**The electron affinity and band gap of films that contain beryllium**

None of the numbers below were measured. The electron affinity and band gap of these 6 films that contain beryllium were calculated with PBE+D3(BJ) in GPAW 26.7.0. The structures themselves were not relaxed in these calculations. That step had been done earlier with PBE.

| crystal | crystal structure | film | electron affinity (eV) | band gap (eV) |
|---|---|---|---|---|
| LiBeP(100) | P4/nmm | 5.4 Å | 3.7 | 0.8 |
| ZnBe3O4(010) | Amm2 | 17.0 Å | 4.0 | 2.5 |
| BeSe(11-20) | – | 11 Å, Se at the surface | 2.9 | 3.1 |
| Be3Se2S(11-20) | – | 11 Å, S at the surface | 2.9 | 3.1 |
| Be3Se2O(11-20) | – | 11 Å, O at the surface | 2.0 | 3.2 |
| ZnBeTeS(11-20) | R3m | 3.9 Å | 2.6 | 3.3 |

No crystal in the table exceeds the electron affinity of ZnBe3O4(010), at 4.0 eV, and none falls below that of Be3Se2O(11-20), at 2.0 eV. Look down the table and a trend appears: crystals whose band gap is larger usually have an electron affinity that is smaller.

Compare ZnBe3O4(010) with LiBeP(100). ZnBe3O4(010) has a larger band gap, 2.5 eV against 0.8 eV, and still its electron affinity, at 4.0 eV, is larger than that of LiBeP(100), at 3.7 eV. The 3 crystals that contain selenium have a mean electron affinity of 2.6 eV, compared with 3.4 eV for the rest.